Calculations with SevenNet-0 in SevenNet 0.13.0 supply the density, mean nearest-neighbour distance and formation energy of 11 crystals of two elements, and these values make up the table below. It should be kept in mind that the mean atomic mass follows from the formula alone and is not a computed result.

| crystal | density (g/cm³) | mean nearest-neighbour distance (Å) | mean atomic mass (u) | formation energy (eV/atom) |
|---|---|---|---|---|
| LaPb3 (Cu3Au type) | 10.2 | 3.5191 | 190.13 | -0.447 |
| TlP (CsCl type) | 8.8 | 3.0702 | 117.68 | 0.602 |
| Cd4Ag5 (I4/mmm) | 9.4 | 2.9316 | 109.89 | -0.059 |
| AlSb (rock salt) | 5.2 | 2.8753 | 74.37 | -0.011 |
| HfRh3 (Cu3Au type) | 13.1 | 2.7967 | 121.81 | -0.784 |
| CoSn2 (I4/mcm) | 8.8 | 2.7411 | 98.78 | -0.097 |
| Rh3W (P6_3/mmc) | 14.1 | 2.7120 | 123.14 | -0.335 |
| GeSn (Imm2) | 5.3 | 2.6085 | 95.67 | 0.044 |
| Ni7Pd (Pmmm) | 9.4 | 2.4580 | 64.66 | 0.038 |
| Sc2O3 (R-3c) | 3.8 | 2.0820 | 27.58 | -3.575 |
| Ni4N (P-43m) | 7.7 | 1.7584 | 49.76 | 0.266 |

Of the crystals in the table, Rh3W has the highest density, at 14.1 g/cm³, and Sc2O3 the lowest, at 3.8 g/cm³. In most cases, the crystals whose density is higher are also those whose mean atomic mass is higher. Consider, as a counterexample, Ni7Pd and TlP. The density is 9.4 g/cm³ for Ni7Pd and 8.8 g/cm³ for TlP, whereas the mean atomic mass is 64.66 u and 117.68 u, so the mean atomic mass of Ni7Pd is lower despite its higher density. TlP is the less dense of the two, although its atoms are heavier. The reason is that they take up more room: the volume per atom is 22.3 Å³ for TlP against 11.4 Å³ for Ni7Pd. Since density is the mean atomic mass divided by the volume per atom, this accounts fully for the difference. A second exception is found in Ni4N and AlSb: Ni4N has the higher density (7.7 g/cm³ against 5.2 g/cm³), yet its mean atomic mass of 49.76 u is lower than that of AlSb, which is 74.37 u. Density is the mean atomic mass divided by the volume per atom. For AlSb the mean atomic mass is larger than for Ni4N, but the volume per atom is also larger, 23.8 Å³ against 10.8 Å³, and by enough to make AlSb the less dense crystal.